The 8 crystals that contain gallium in the table below are compared by their mean nearest-neighbour distance and band gap. Every entry is a calculated value, obtained with PBE as implemented in Quantum ESPRESSO.

```
crystal,mean nearest-neighbour distance (Å),band gap (eV)
Al3Ga4InO12 (R3),1.922,3.06
ScZnGaO4 (Imma),2.028,2.59
Sc3Ga2N5 (Immm),2.171,1.07
Ga5InN6 (P3m1),1.979,0.72
GaSn3 (Fm-3m),3.225,0.00
GaIn (R-3m),3.081,0.00
Ga3As2N (P3m1),2.231,0.00
Ga3InSbAs3 (Pmm2),2.546,0.00
```

A larger band gap usually goes along with a smaller mean nearest-neighbour distance, although the pattern is not strict. The tendency does not hold everywhere. For ScZnGaO4, the band gap is 2.59 eV, above the 0.72 eV of Ga5InN6, but the mean nearest-neighbour distance of ScZnGaO4, 2.028 Å, is larger than that of Ga5InN6, 1.979 Å.